Let's look at 11 crystals that contain caesium. We use GPAW 26.7.0 with r2SCAN to calculate their formation energy and band gap, and the table sums them up. One column is not a calculated result: the mean atomic mass, which we read off the formula.

| crystal | structure | mean atomic mass (u) | formation energy (eV/atom) | band gap (eV) |
|---|---|---|---|---|
| Cs4Au7Sn2 | R-3m | 165 | -0.43 | 0.00 |
| Cs2AlAuI6 | P4/mmm | 125 | -1.12 | 0.00 |
| Cs2TaBr6 | Fm-3m | 103 | -1.67 | 0.00 |
| Cs2InAuI6 | P4/mmm | 134 | -1.11 | 0.00 |
| Cs2PdI2Br4 | I4/mmm | 105 | -1.26 | 0.75 |
| Cs3P2Cl9 | P-3m1 | 56 | -1.43 | 2.33 |
| CsAg2Br3 | Cmcm | 98 | -1.08 | 2.61 |
| CsAg2I2Br | Cmcm | 114 | -0.99 | 2.75 |
| Cs3TlSn2Cl12 | P-4m2 | 70 | -1.66 | 3.14 |
| Cs3MgBr5 | I4/mcm | 91 | -2.07 | 4.57 |
| CsReO4 | I4_1/amd | 64 | -2.07 | 4.62 |

Among these crystals, 3 contain gold. Their formation energy averages -0.89 eV/atom, compared with -1.53 eV/atom for the others. Formation energy and mean atomic mass tend to move together here: a higher formation energy usually comes with a higher mean atomic mass. Compare Cs3P2Cl9 with Cs3MgBr5. With -1.43 eV/atom against -2.07 eV/atom, Cs3P2Cl9 has the higher formation energy, yet its mean atomic mass of 56 u comes out lower than the 91 u we find for Cs3MgBr5. The same thing happens with CsAg2Br3 and Cs2AlAuI6. Going from Cs2AlAuI6 to CsAg2Br3, the formation energy rises from -1.12 eV/atom to -1.08 eV/atom, and still the mean atomic mass of CsAg2Br3, at 98 u, is lower than the 125 u of Cs2AlAuI6.